# Calculated ionisation energy, band gap and mean nearest-neighbour distance for single layers

Below are ionisation energy, band gap and mean nearest-neighbour distance of 14 single layers. None of the values is measured. They were computed in GPAW with r2SCAN.

\begin{tabular}{lrrr}
\hline
crystal & ionisation energy (eV) & band gap (eV) & mean nearest-neighbour distance (Å) \\
\hline
AsI3 & 6.47 & 2.469 & 2.8791 \\
CaCl2 & 8.59 & 6.404 & 2.7513 \\
PtSnTe4 & 5.02 & 0.224 & 2.7405 \\
BN & 6.04 & 5.236 & 1.4430 \\
ZrHfSe4 & 5.98 & 0.921 & 2.6784 \\
Bi2Se3 & 6.20 & 1.179 & 2.9032 \\
Si5C3 & 4.97 & 1.661 & 1.8540 \\
HfPtS4 & 6.44 & 1.155 & 2.4425 \\
InCl3 & 8.56 & 4.608 & 2.5346 \\
PbBr2 & 7.26 & 3.149 & 3.0552 \\
ZnBr2 & 7.40 & 4.078 & 2.6221 \\
SnBi2Te4 & 5.26 & 0.987 & 3.1021 \\
AlCl3 & 8.31 & 6.279 & 2.3280 \\
SnI2 & 6.13 & 2.359 & 3.2036 \\
\hline
\end{tabular}

No crystal here exceeds CaCl2 in ionisation energy, at 8.59 eV. None falls below Si5C3, at 4.97 eV. The trend is positive. A larger band gap usually comes with a higher ionisation energy. Not every pair fits. For BN, the band gap is 5.236 eV, larger than the 2.469 eV of AsI3. Its ionisation energy of 6.04 eV is lower than the 6.47 eV of AsI3. The 3 crystals that contain chlorine have a mean ionisation energy of 8.49 eV. The others average 6.11 eV.